## Crystals that contain nickel: computed mean nearest-neighbour distance, density of states near the Fermi level and density

We look at 13 crystals that contain nickel in this table. The mean nearest-neighbour distance, density of states near the Fermi level and density were calculated with SCAN, using VASP 6.6.1. No calculation is behind the mean atomic mass. You can read it off the formula.

| crystal | mean atomic mass (u) | mean nearest-neighbour distance (Å) | DOS within 0.2 eV of the Fermi level (states/eV per atom) | density (g/cm³) |
|---|---|---|---|---|
| NiPt2Ru (P4/mmm) | 137.5 | 2.650 | 1.359 | 17.2 |
| Al2NiAg (Heusler) | 55.1 | 2.601 | 0.217 | 6.8 |
| NiSb (NiAs type) | 90.2 | 2.569 | 0.450 | 8.9 |
| Ni3Sn (Fm-3m) | 73.7 | 2.531 | 0.672 | 9.8 |
| NiAuPdSn (P3m1) | 120.2 | 2.511 | 0.468 | 11.3 |
| GaNi (CsCl type) | 64.2 | 2.483 | 0.412 | 9.0 |
| Fe2CoNi4Pd (Pmmm) | 64.0 | 2.474 | 0.409 | 9.4 |
| AlGaNi2 (Heusler) | 53.5 | 2.471 | 0.408 | 7.7 |
| CaNi2Si2 (I4/mmm) | 42.7 | 2.435 | 0.535 | 4.7 |
| Ga3Ni2 (P-3m1) | 65.3 | 2.407 | 0.244 | 8.1 |
| NiS (NiAs type) | 45.4 | 2.356 | 0.643 | 5.8 |
| NiRuSi4 (R-3m) | 45.4 | 2.346 | 0.325 | 5.5 |
| CoNiRuSi6 (I4mm) | 43.0 | 2.318 | 0.302 | 5.4 |

The mean nearest-neighbour distance spans a range from 2.318 Å for CoNiRuSi6 to 2.650 Å for NiPt2Ru. Crystals with a higher mean atomic mass tend to have a larger mean nearest-neighbour distance as well. The tendency does not always hold. For NiAuPdSn the mean atomic mass is 120.2 u, for Al2NiAg it is 55.1 u. The mean nearest-neighbour distance of NiAuPdSn is 2.511 Å, which is smaller than the 2.601 Å of Al2NiAg.